The following table gives the volume per atom and minimum direct gap of 6 crystals that contain tellurium, as calculated with PBEsol in the unnamed plane-wave code.

| crystal | structure | volume per atom (Å³) | minimum direct gap (eV) |
|---|---|---|---|
| Sc6TeO12 | R-3 | 11.243 | 3.5 |
| BaLiLaTeO6 | F-43m | 12.575 | 3.3 |
| Zn3CdTe4 | P-4m2 | 29.383 | 1.0 |
| ZnPb3Te2Se2 | R3m | 28.223 | 0.6 |
| Zn3HgTe3S | Pmm2 | 27.094 | 0.5 |
| Lu2SnTe | I-42d | 38.209 | 0.3 |

The volume per atom ranged from 11.243 Å³ for Sc6TeO12 to 38.209 Å³ for Lu2SnTe. In most cases, a larger minimum direct gap was accompanied by a smaller volume per atom. This did not hold for Zn3CdTe4 and Zn3HgTe3S. The minimum direct gap of Zn3CdTe4, 1.0 eV, exceeded that of Zn3HgTe3S, 0.5 eV, but the volume per atom of Zn3CdTe4 was larger, at 29.383 Å³ against 27.094 Å³.